Computed substitution energy and distance to the site's neighbours of point defects in crystals that contain yttrium

Calculated values of substitution energy and distance to the site's neighbours follow for 12 point defects in crystals that contain yttrium. Method: MACE-MPA-0. Program: MACE 0.3.16.

\begin{tabular}{lrrrr}
\hline
crystal & crystal structure & defect & substitution energy (eV) & mean distance to neighbours (Å) \\
\hline
YCo2B2 & I4/mmm & Mn-doped, cell of 25 atoms & 0.5 & 2.021 \\
Y2Si2O7 & C2/m & Ti-doped, cell of 44 atoms & 2.5 & 2.062 \\
YScInN3 & Imm2 & Hf-doped, cell of 30 atoms & -0.8 & 2.246 \\
YAlIn2N4 & Pm & Cd-doped, cell of 32 atoms & 3.9 & 2.314 \\
LaYAl2O6 & R32 & Bi-doped, cell of 40 atoms & 6.2 & 2.362 \\
YSi2 & I4\_1/amd & Al-doped, cell of 30 atoms & -0.2 & 2.368 \\
YScAlInN4 & Cm & O-doped, cell of 32 atoms & -3.2 & 2.411 \\
LaYScAlO6 & R3 & Sr-doped, cell of 40 atoms & 2.6 & 2.455 \\
YSc2N3 & Immm & Si-doped, cell of 30 atoms & 5.3 & 2.556 \\
Y2C2IBr & – & Cl-doped, sheet, cell of 24 atoms & -0.4 & 2.845 \\
YScCo4B4 & P4/mmm & La-doped, cell of 40 atoms & 0.9 & 2.935 \\
YB6 & Pm-3m & Er-doped, cell of 28 atoms & 0.3 & 3.017 \\
\hline
\end{tabular}

The substitution energy ranges from −3.2 eV for O-doped YScAlInN4 to 6.2 eV for Bi-doped LaYAl2O6. There is no clear trend between the substitution energy and the distance to the site's neighbours here. Mean substitution energy: 3.8 eV for the 3 crystals that contain oxygen, 0.7 eV for the rest. All defects are neutral. Energies refer to exchange of atoms with the pure elements.